# Densities of states near the Fermi level across a set of crystals of space group P4/mmm

For 10 crystals of space group P4/mmm, the table gives densities of states near the Fermi level as calculated with PBEsol in GPAW. All structures come from an earlier relaxation with PBE, a different method. Mean atomic masses are taken from the formula and are not results of the calculations.

| crystal | DOS within 0.2 eV of the Fermi level (states/eV per atom) | mean atomic mass (u) |
|---|---|---|
| Ta2Al5Cu | 0.52 | 70 |
| AlGa3 | 0.38 | 59 |
| BaSrTi2Se6 | 0.37 | 79 |
| Al4NiCu | 0.34 | 38 |
| Sr2ZrRuO6 | 0.31 | 46 |
| Li2GaPTe | 0.26 | 48 |
| Sr2TiTaO6 | 0.21 | 50 |
| NbPb2BiO6 | 0.20 | 81 |
| Cs2AlCuI6 | 0.14 | 112 |
| Mg2SnPCl3 | 0.11 | 44 |

Across the table, the mean atomic mass and the density of states near the Fermi level vary without a clear connection.